Here are 6 point defects in crystals that contain indium with their maximum shift of a host atom, outward shift of the neighbours and defect formation energy. Every value was computed with PET-MAD-S 1.6, and the runs were done in UPET.

| crystal | crystal structure | defect | max. shift of a host atom (Å) | mean outward shift of neighbours (Å) | defect formation energy (eV) |
|---|---|---|---|---|---|
| Ga5InSb4As2 | Cm | As-on-Sb antisite (site 1 of 4), cell of 24 atoms | 0.1 | -0.112 | -0.3 |
| GaIn2Sb3 | P3m1 | In-on-Ga antisite, cell of 24 atoms | 0.1 | 0.113 | -0.1 |
| GaInAs2 | Amm2 | Ga-on-In antisite (site 3 of 3), cell of 32 atoms | 0.1 | -0.132 | -0.1 |
| In2S3 | R-3c | S vacancy, cell of 29 atoms | 0.6 | -0.199 | 1.2 |
| AlInSbAs | R3m | In-on-As antisite, cell of 28 atoms | 0.4 | 0.223 | 1.0 |
| In4AsP3 | Amm2 | P vacancy (site 1 of 2), cell of 31 atoms | 0.6 | -0.173 | 2.5 |

The defect formation energy and the maximum shift of a host atom follow each other fairly well. A higher defect formation energy usually means a larger maximum shift of a host atom. At the top of the range, the defect formation energy of the P vacancy in In4AsP3 is highest, at 2.5 eV. At the bottom sits the As-on-Sb antisite in Ga5InSb4As2, with -0.3 eV. Splitting the table helps here: crystals that contain gallium (3 of them) average -0.2 eV in defect formation energy, the remaining ones 1.6 eV. The defects are neutral, and their energies refer to atoms exchanged with the pure elements.